### Substitution energy, distance to the site's neighbours and change in volume per atom for a set of germanium-doped crystals

This table contains 10 germanium-doped crystals. Their substitution energy, distance to the site's neighbours and change in volume per atom were computed with PET-OMat-S in UPET.

```
crystal	crystal structure	defect	substitution energy (eV)	mean distance to neighbours (Å)	change in volume (%)
LaIrSi3	I4mm	Ge-doped, cell of 25 atoms	0.210	2.65	0.752
ZrBeSi	P6_3/mmc	Ge-doped, cell of 24 atoms	0.284	2.18	0.537
Sr2As	I4/mmm	Ge-doped, cell of 30 atoms	1.136	3.36	0.481
GaAlAs2	P-4m2	Ge-doped, cell of 32 atoms	1.249	2.45	0.253
AlAs	NiAs type	Ge-doped, cell of 72 atoms	0.922	2.69	0.150
SiO2	P4_12_12	Ge-doped, cell of 24 atoms	3.686	1.75	-0.002
AlInBiAs	R3m	Ge-doped, cell of 28 atoms	0.922	2.61	-0.020
AlBN2	P3m1	Ge-doped, cell of 36 atoms	3.100	1.83	-0.115
Ag3AsO4	P-43n	Ge-doped, cell of 32 atoms	-0.275	1.79	-1.171
GaCu2Bi	P-6m2	Ge-doped, cell of 32 atoms	-0.229	2.50	-2.230
```

Values of substitution energy extend from -0.275 eV, calculated for Ge-doped Ag3AsO4, up to 3.686 eV, calculated for Ge-doped SiO2. Within this set, the distance to the site's neighbours gives no clear indication of the substitution energy. Only neutral defects are considered, and the exchange of atoms is taken to be with the pure elements.